# Crystals of two elements: density and volume per atom

For 9 crystals of two elements, the density and volume per atom listed here come from calculations with WC, carried out in GPAW. One column stands apart: the mean atomic mass is read off the formula, not obtained from the calculations.

```
crystal    structure  density (g/cm³)  volume per atom (Å³)  mean atomic mass (u)
TiTe2      CdI2 type            6.630                  25.3                 101.0
SnS2       CdI2 type            4.308                  23.5                  60.9
GeSe            Pnma            5.706                  22.1                  75.8
TiSe2      CdI2 type            5.511                  20.7                  68.6
PtSe2      CdI2 type            9.795                  19.9                 117.7
ZnS         wurtzite            4.218                  19.2                  48.7
TaS2        P6_3/mmc            7.208                  18.8                  81.7
BAs      zinc blende            5.224                  13.6                  42.9
GaN         wurtzite            5.901                  11.8                  41.9
```

There is a general trend linking the two properties. Crystals whose mean atomic mass is higher mostly have a density that is higher too. The comparison between SnS2 and GaN breaks the pattern. The mean atomic mass is 60.9 u for SnS2 and 41.9 u for GaN, but the density of SnS2, 4.308 g/cm³, is lower than the 5.901 g/cm³ found for GaN. Why is SnS2 less dense than GaN when its atoms are heavier? Because they are packed less tightly, at 23.5 Å³ per atom against 11.8 Å³, and the extra space outweighs the extra mass.